Computed band gap, ionisation energy and electron affinity in films with (100) faces

The band gap, ionisation energy and electron affinity shown below were computed for 10 films with (100) faces using PBEsol in GPAW. Structural relaxation had been carried out beforehand with LDA, and these structures were used without change.

| crystal | crystal structure | film | band gap (eV) | ionisation energy (eV) | electron affinity (eV) |
|---|---|---|---|---|---|
| TiO2(100) | C2/m | 17.3 Å | 2.741 | 7.525 | 4.8 |
| ZrTiO4(100) | I-4m2 | 7.7 Å | 2.915 | 6.847 | 3.9 |
| PbClF(100) | P4/nmm | 10.0 Å | 3.367 | 6.229 | 2.9 |
| Li2HfO3(100) | C2/m | 4.7 Å | 3.989 | 5.841 | 1.9 |
| Sc2SeS2(100) | I-4m2 | 7.6 Å | 0.438 | 5.689 | 5.3 |
| GaTlSe2(100) | I4/mcm | 3.9 Å | 0.930 | 5.319 | 4.4 |
| GaCu2BSe4(100) | I-4 | 13.3 Å | 0.281 | 4.964 | 4.7 |
| Si2GeC(100) | Pmn2_1 | 6.7 Å | 0.318 | 4.835 | 4.5 |
| GaInSb2(100) | Pmn2_1 | 8.8 Å | 0.975 | 4.815 | 3.8 |
| YBiTeO2(100) | I4mm | 7.8 Å | 1.292 | 3.975 | 2.7 |

On the whole, the electron affinity is smaller where the band gap is larger, although the trend is not strict. Among the departures from this tendency is TiO2(100). Its band gap of 2.741 eV exceeds the 0.930 eV of GaTlSe2(100), whereas its electron affinity (4.8 eV) is larger than the 4.4 eV found for GaTlSe2(100). Likewise, ZrTiO4(100) has a larger band gap than YBiTeO2(100) (2.915 eV and 1.292 eV, respectively), but the electron affinity of ZrTiO4(100) is larger: 3.9 eV, compared with 2.7 eV for YBiTeO2(100). The 3 crystals that contain selenium have a mean electron affinity of 4.8 eV, compared with 3.5 eV for the rest.